### Calculated shortest interatomic distances for crystals of two elements

This table covers 10 crystals of two elements. Their shortest interatomic distances come from PBEsol calculations run in the unnamed code. Of the quantities shown, the mean atomic mass is the one set by the formula alone.

| crystal | structure | mean atomic mass (u) | shortest distance (Å) |
|---|---|---|---|
| TaGe2 | fluorite | 109 | 2.68 |
| Ni3Sn | Cu3Au type | 74 | 2.60 |
| NbRu | P2/m | 97 | 2.67 |
| YCu | CsCl type | 76 | 2.97 |
| MoN | P6_3mc | 55 | 2.12 |
| VSe | wurtzite | 65 | 2.46 |
| AlCu | C2/m | 45 | 2.38 |
| Co3C | Pnma | 47 | 1.90 |
| Co4N | Pm-3m | 50 | 1.83 |
| BeBr2 | Fm-3m | 56 | 2.77 |

The mean atomic mass and the shortest interatomic distance mostly rise together across the table. Compare TaGe2 with YCu: the mean atomic mass is 109 u against 76 u, while the shortest interatomic distance is 2.68 Å against 2.97 Å, so TaGe2 has the smaller shortest interatomic distance despite the higher mean atomic mass. MoN and BeBr2 match closely in mean atomic mass (55 u, 56 u) yet not in shortest interatomic distance (2.12 Å, 2.77 Å). The shortest interatomic distance ranges from 1.83 Å for Co4N to 2.97 Å for YCu.